Using SevenNet at the SevenNet-0 level, we have calculated the Young's modulus and elastic constant C11 of 13 crystals of space group P3m1 that contain oxygen, and the table below sets them side by side.

| crystal | Young's modulus (GPa) | C11 (GPa) |
|---|---|---|
| MgCdCu2O4 | 35 | 127 |
| MgCd2NiO4 | 58 | 123 |
| MgCd2CoO4 | 62 | 125 |
| MgCuO2 | 62 | 164 |
| LiGa2AgO4 | 64 | 136 |
| MgCo7O8 | 68 | 139 |
| MgZn2Cd3O6 | 69 | 135 |
| ZnCdO2 | 70 | 136 |
| La2LuY3O9 | 74 | 201 |
| LaGdO3 | 80 | 191 |
| MgZnO2 | 118 | 188 |
| ZrHfVO6 | 216 | 334 |
| ZrTiNbO6 | 224 | 326 |

We can see a general tendency here: where the elastic constant C11 is higher, the Young's modulus is mostly higher as well. The tendency does not hold for MgCuO2 and MgZn2Cd3O6. With a higher elastic constant C11 (164 GPa against 135 GPa), MgCuO2 still has a lower Young's modulus (62 GPa against 69 GPa). The Young's modulus ranges from 35 GPa for MgCdCu2O4 up to 224 GPa for ZrTiNbO6. Among the crystals, 5 contain cadmium. Their Young's modulus averages 59 GPa, and that of the others averages 113 GPa.